For 15 crystals of space group R3m, the table gives the band gap and effective electron mass as calculated with GLLB-SC. The calculations were run in GPAW. The calculations start from structures that were relaxed earlier with rev-vdW-DF2.

\begin{tabular}{lrr}
\hline
crystal & band gap (eV) & electron mass (mₑ) \\
\hline
MoS2 & 1.4 & 0.674 \\
MgPbS2 & 2.7 & 0.613 \\
WS2 & 1.5 & 0.586 \\
MoTe2 & 1.2 & 0.546 \\
SrPbAsI & 2.4 & 0.373 \\
SiPbP2 & 0.8 & 0.356 \\
SiSnP2 & 1.2 & 0.350 \\
SrPbSbI & 2.1 & 0.338 \\
ZnSnTe2 & 0.7 & 0.329 \\
Ge2TeS & 1.0 & 0.322 \\
Ge4SeS3 & 0.6 & 0.318 \\
SrSnS3 & 0.8 & 0.273 \\
Ge4Se3S & 0.4 & 0.255 \\
GeBiSbTe4 & 0.7 & 0.142 \\
Ga2BiBr & 1.0 & 0.087 \\
\hline
\end{tabular}

In this table, a larger effective electron mass mostly goes along with a larger band gap. This does not hold for ZnSnTe2 and Ga2BiBr. Although ZnSnTe2 has the larger effective electron mass of the two (0.329 mₑ against 0.087 mₑ), its band gap is smaller, at 0.7 eV against 1.0 eV. If only the 4 crystals that contain lead are considered, the mean band gap is 2.0 eV. The remaining crystals give a mean of 1.0 eV.